Below are 11 films with (11-20) faces with their work function, mean nearest-neighbour distance and surface energy, as calculated using SIESTA with PBE.

```
crystal          crystal structure    film  work function (eV)  mean nearest-neighbour distance (Å)  surface energy (J/m²)
PtTeS(11-20)                  P3m1   5.8 Å               5.175                                2.469                  0.739
NiS(11-20)               NiAs type   5.1 Å               4.943                                2.252                  0.617
NiPdTeSe(11-20)               P3m1   5.9 Å               4.752                                2.501                  0.535
LiNiSO(11-20)                  R3m   4.6 Å               4.690                                1.966                  0.834
MgZrSb2(11-20)                R-3m   8.1 Å               4.234                                2.885                  0.731
WN(11-20)                  WC type  14.4 Å               4.203                                2.167                  1.867
NiCuRu2(11-20)                R-3m   7.8 Å               4.151                                2.510                  2.565
MoN(11-20)                 WC type   8.5 Å               4.107                                2.129                  2.001
NiAg(11-20)                WC type   6.8 Å               4.037                                2.502                  1.320
AlAg(11-20)                WC type  10.4 Å               3.884                                2.747                  0.939
FeNi(11-20)                WC type   4.9 Å               3.746                                2.429                  2.601
```

By and large, work function decreases as surface energy increases across these crystals. Against the tendency, NiCuRu2(11-20) shows a higher surface energy than AlAg(11-20) (2.565 J/m² vs. 0.939 J/m²), while its work function is larger (4.151 eV vs. 3.884 eV).